Table: maximum zone-centre phonon frequency without LO shift, mean nearest-neighbour distance and minimum optical phonon frequency of crystals of space group R3m that contain selenium

Using UPET at the PET-OMAD-S level, we calculated the maximum zone-centre phonon frequency without LO shift, mean nearest-neighbour distance and minimum optical phonon frequency of 14 crystals of space group R3m that contain selenium. The values are listed below. The mean atomic mass needs no calculation, since it follows from the formula alone.

```
crystal      mean atomic mass (u)  max. phonon at Γ, no LO shift (cm⁻¹)  mean nearest-neighbour distance (Å)  min. optical phonon at Γ (cm⁻¹)
HgPbTeSe                    153.6                                147.68                                 2.78                            16.37
CdHg4Te4Se                  150.4                                160.83                                 2.77                            14.10
Hg4Te2SeS                   146.1                                236.49                                 2.67                            13.39
Cd2Hg2Te3Se                 136.0                                178.03                                 2.75                            16.29
Lu4TeSeC2                   116.3                                565.74                                 2.37                           -29.94
Cd4Te2SeS                   102.0                                264.35                                 2.65                            24.96
Cd5Te2Se2S                  100.7                                270.07                                 2.65                            22.52
InSbSe3                      94.7                                192.87                                 2.77                            56.32
CdSnSeS                      85.5                                195.63                                 2.79                            74.34
Ge4TeSe3                     81.9                                155.72                                 2.65                            55.78
Zn4Te2SeS                    78.5                                299.77                                 2.46                            36.22
NaAsSe2                      64.0                                227.12                                 2.78                            68.39
LiAsSe2                      60.0                                277.99                                 2.71                            67.54
Zn5SeS4                      53.4                                336.87                                 2.33                            43.48
```

There is a general tendency for the mean atomic mass to fall as the minimum optical phonon frequency rises: a higher minimum optical phonon frequency mostly goes with a lower mean atomic mass. Compare CdSnSeS with Zn5SeS4: CdSnSeS has the higher minimum optical phonon frequency (74.34 cm⁻¹ against 43.48 cm⁻¹) but the higher mean atomic mass (85.5 u against 53.4 u). CdSnSeS has the highest minimum optical phonon frequency in the table, at 74.34 cm⁻¹, whereas the lowest minimum optical phonon frequency belongs to Lu4TeSeC2, at -29.94 cm⁻¹. In the table of phonon frequencies, a negative value is the usual way of writing an imaginary frequency. An imaginary frequency means that the structure is not stable in this form.